### Calculated surface energy and mean nearest-neighbour distance of films that contain sodium

The table below lists 9 films that contain sodium with their surface energy and mean nearest-neighbour distance. All values were calculated with PET-OMat-S in UPET.

```
crystal,crystal structure,film,surface energy (J/m²),mean nearest-neighbour distance (Å)
NaFeF3(110),Cmcm,12.1 Å,0.6,2.090
NaMnP(100),P4/nmm,7.5 Å,0.9,2.506
NaFeAs(100),P4/nmm,3.9 Å,0.7,2.554
Na2S(001),Pnma,12.5 Å,0.4,2.742
NaBiS2(11-20),R-3m,6.1 Å,0.6,2.794
Na6ZnSn2(010),C2/m,8.1 Å,0.3,2.951
Na6SiTe(11-20),P-6m2,10.6 Å,0.2,3.024
NaHg(001),Cmcm,8.0 Å,0.2,3.152
BaNa9(11-20),P-6m2,5.8 Å,0.2,3.633
```

On the whole, a higher surface energy goes with a smaller mean nearest-neighbour distance in this table. Expect some exceptions. Compare NaFeAs(100) with NaFeF3(110): NaFeAs(100) has a higher surface energy (0.7 J/m² versus 0.6 J/m²), and still its mean nearest-neighbour distance of 2.554 Å is larger than the 2.090 Å of NaFeF3(110). The mean nearest-neighbour distance ranges from 2.090 Å for NaFeF3(110) up to 3.633 Å for BaNa9(11-20).